**Table: elastic constant C11, Young's modulus and bulk modulus for crystals of space group I4/m**

This page gives calculated elastic constant C11, Young's modulus and bulk modulus for 19 crystals of space group I4/m. The calculations were done in UPET 0.3.1 at the PET-OMAD-S level.

```
crystal,C11 (GPa),Young's modulus (GPa),bulk modulus (GPa)
Nb4C5,477.04,405.37,234.38
ZrHf4N5,532.05,385.44,262.83
Sc4AlN5,413.63,378.67,209.03
ZrTi4N5,508.47,366.24,250.38
HfNb4N5,518.99,365.57,282.65
YAl4N5,471.35,359.90,234.75
Nb4CN4,471.81,356.81,261.05
Ni4W,343.17,259.28,240.06
Ni4Mo,327.13,245.88,230.21
Li4WO4,218.84,180.39,96.35
Ti5S4,165.38,150.62,100.04
Re5As4,174.70,145.15,140.81
Ba2CaWO6,193.66,135.90,117.44
Ba2CaMoO6,189.66,133.79,116.33
ScAg4,145.51,110.65,108.77
Mg5TeS4,127.02,108.27,65.11
B2Te5,64.74,63.26,29.91
Sn4S5,88.00,54.59,52.07
Li4SnO4,91.76,47.34,62.43
```

On the whole, the bulk modulus and the elastic constant C11 go up together: a higher bulk modulus tends to come with a higher elastic constant C11. Re5As4 and Li4WO4 do not follow this. The bulk modulus of Re5As4 is higher (140.81 GPa versus 96.35 GPa), but its elastic constant C11 of 174.70 GPa is lower than the 218.84 GPa of Li4WO4. Likewise, Ni4W has the higher bulk modulus when set against Nb4C5 (240.06 GPa and 234.38 GPa), yet its elastic constant C11 is lower, with 343.17 GPa for Ni4W and 477.04 GPa for Nb4C5. Crystals that contain nitrogen (6 of them) have a mean bulk modulus of 250.12 GPa, compared with 122.61 GPa for the others.